Minimum direct gap, density and mean nearest-neighbour distance of crystals that contain zinc

The minimum direct gap, density and mean nearest-neighbour distance of 8 crystals that contain zinc were calculated with SIESTA 5.4.2 at the PBEsol level and are collected in the table. The mean atomic mass column is derived from the formula and is not a result of the runs.

| crystal | minimum direct gap (eV) | mean atomic mass (u) | density (g/cm³) | mean nearest-neighbour distance (Å) |
|---|---|---|---|---|
| Zn5Te3Se2 (R3m) | 0.61 | 87 | 5.46 | 2.5484 |
| ZnAl2GeO6 (I4/m) | 0.67 | 29 | 4.59 | 1.8834 |
| ZrZnCu2Se3S (P1) | 1.22 | 69 | 5.19 | 2.3512 |
| MgZn4PbS6 (R3m) | 1.32 | 57 | 4.27 | 2.3980 |
| Ca2Zn3O5 (Immm) | 1.32 | 36 | 5.03 | 2.0763 |
| Mg2Zn2Se3S (P3m1) | 1.92 | 56 | 3.89 | 2.4572 |
| ZnCdCl4 (I-4) | 3.51 | 53 | 3.23 | 2.3279 |
| Mg4ZnO5 (I4/m) | 3.77 | 24 | 4.23 | 2.1064 |

Of these crystals, Mg4ZnO5 has the largest minimum direct gap, at 3.77 eV, whilst Zn5Te3Se2 has the smallest minimum direct gap, at 0.61 eV. Crystals with a higher density tend to have a smaller minimum direct gap. One exception is ZrZnCu2Se3S, whose density of 5.19 g/cm³ is higher than the 4.59 g/cm³ of ZnAl2GeO6, whilst its minimum direct gap, 1.22 eV, is larger than 0.67 eV. MgZn4PbS6 and Mg4ZnO5 are close in density, 4.27 g/cm³ against 4.23 g/cm³, but not in minimum direct gap, 1.32 eV against 3.77 eV.